## Density of states near the Fermi level and density calculated for crystals that contain germanium

The table below lists the density of states near the Fermi level and density of 18 crystals that contain germanium. All values were calculated with LDA in VASP 6.6.1.

```
crystal      structure  DOS within 0.2 eV of the Fermi level (states/eV per atom)  density (g/cm³)
Ni4Si3Ge            R3                                                       0.32              7.2
Hf4Si3Ge          Cmmm                                                       0.42             10.7
TaGe       zinc blende                                                       0.82              8.9
ThPd2Ge2        I4/mmm                                                       0.45             10.8
ZrNiGe2         P4/nmm                                                       0.61              7.9
Si3GeC4           Pmm2                                                       0.18              3.9
TaVGe           P4/nmm                                                       0.56             11.5
TiVSi2Ge2         F222                                                       0.34              6.1
GeSn         NiAs type                                                       0.51              6.9
TiGe          P6_3/mmc                                                       0.27              4.9
PtGe2             Pnnm                                                       0.35             10.9
Ge3Pb             C2/m                                                       0.13              6.6
Ru6GeAs           R-3m                                                       1.12             11.5
ZnNi2Ge        Heusler                                                       0.45              9.3
HfRhGe           P-62m                                                       0.66             12.4
ZrTiSiGe          Pmm2                                                       0.40              6.1
Si3Ge4Sn           R3m                                                       0.07              4.6
LaAlGe          I4_1md                                                       0.18              5.9
```

Crystals with a higher density of states near the Fermi level tended to have a higher density as well. The trend was broken by ZrNiGe2 and PtGe2: although the density of states near the Fermi level of ZrNiGe2 (0.61 states/eV per atom) was higher than that of PtGe2 (0.35 states/eV per atom), its density (7.9 g/cm³) was lower than that of PtGe2 (10.9 g/cm³).

With LDA, volumes tend to be slightly too small and densities slightly too high.